# Defect formation energy, outward shift of the neighbours and gap between filled and empty levels of point defects in crystals that contain cadmium

For 8 point defects in crystals that contain cadmium, the defect formation energy, outward shift of the neighbours and gap between filled and empty levels were calculated with PBE. The calculations were done in GPAW 26.7.0. The table shows the results.

```
crystal     crystal structure                                                                                     defect  defect formation energy (eV)  mean outward shift of neighbours (Å)  gap between filled and empty levels (eV)
ZnCdTe2                  P3m1                                                               Cd vacancy, cell of 35 atoms                           2.2                                  −0.3                                      0.00
Cd5HgTe3S3                 Pm                                                 Te vacancy (site 2 of 3), cell of 23 atoms                           2.3                                  −0.1                                      0.45
Cd2HgS3                  P3m1  Hg-on-Cd antisite (site 2 of 2), −1% biaxial strain in the (0001) plane, cell of 24 atoms                           1.0                                   0.0                                      0.32
CdSnCl6                     –                                                 Cl-on-Sn antisite, sheet, cell of 32 atoms                           7.8                                   0.0                                      0.14
CdSe              zinc blende                                                        Se-on-Cd antisite, cell of 32 atoms                           1.3                                   0.1                                      0.49
Cs2CdHgF6               Fm-3m                                                               Cs vacancy, cell of 29 atoms                           5.5                                   0.1                                      0.00
ZnCdGe2O6                  R3                                                        Cd-on-Zn antisite, cell of 40 atoms                           0.6                                   0.1                                      1.73
CdZnS2                  P-4m2                                                        Cd-on-Zn antisite, cell of 32 atoms                           0.3                                   0.2                                      1.36
```

Among these crystals, the defect formation energy is highest for the Cl-on-Sn antisite in CdSnCl6, with 7.8 eV. It is lowest for the Cd-on-Zn antisite in CdZnS2, with 0.3 eV. Crystals with a larger gap between filled and empty levels tend to have a lower defect formation energy. This is a general trend and not a strict rule. One exception can be seen when the Cl-on-Sn antisite in CdSnCl6 is compared with the Cd vacancy in ZnCdTe2. The Cl-on-Sn antisite in CdSnCl6 has the larger gap between filled and empty levels, 0.14 eV against 0.00 eV. But its defect formation energy is higher, 7.8 eV against 2.2 eV. Of the crystals in the table, 3 contain zinc. Their mean defect formation energy is 1.0 eV. The mean defect formation energy of all others is 3.6 eV. Every defect in this list is neutral. Atoms are exchanged with the pure elements to form it, and the energies are given on that basis.